Point defects in crystals that contain gold: density of states near the Fermi level, distance to the site's neighbours and change in volume per atom

We compute the density of states near the Fermi level, distance to the site's neighbours and change in volume per atom of 10 point defects in crystals that contain gold with HISS, using the unnamed plane-wave code, and collect the results in the table.

| crystal | crystal structure | defect | DOS within 0.4 eV of the Fermi level (states/eV per atom) | mean distance to neighbours (Å) | change in volume (%) |
|---|---|---|---|---|---|
| Au2PdSn3 | R-3c | 16.7% Ga | 0.28 | 2.689 | -2.8 |
| AuSn | NiAs type | Ru-doped, cell of 32 atoms | 0.28 | 2.719 | -2.1 |
| Cu3Au | Cu3Au type | Ni-doped, cell of 32 atoms | 0.20 | 2.582 | -1.9 |
| CaAl8Au4Si | P4mm | Pt-doped, cell of 28 atoms | 0.23 | 2.496 | -0.6 |
| Ta3Au | Pm-3n | W-doped, cell of 32 atoms | 0.78 | 2.999 | -0.4 |
| Zn5Au | P-62m | 3.33% Al | 0.17 | 2.762 | 0.3 |
| AgAu3 | I4/mmm | In-doped, cell of 32 atoms | 0.23 | 2.934 | 0.6 |
| Ti3Au | Pm-3n | Hf-doped, cell of 32 atoms | 0.61 | 2.986 | 1.1 |
| K2AuBr4 | P4/mmm | Rb-doped, cell of 28 atoms | 0.30 | 3.507 | 1.3 |
| Au5Sn | R32 | 20% Ga | 0.23 | 3.082 | 3.9 |

A larger change in volume per atom tends to go with a larger distance to the site's neighbours in this set. One exception involves Pt-doped CaAl8Au4Si and Au2PdSn3 with 16.7% Ga. The change in volume per atom of Pt-doped CaAl8Au4Si is larger (-0.6 % against -2.8 %), but its distance to the site's neighbours is smaller (2.496 Å against 2.689 Å). The table places Au5Sn with 20% Ga at the top in change in volume per atom, with 3.9 %, and Au2PdSn3 with 16.7% Ga at the bottom, with -2.8 %.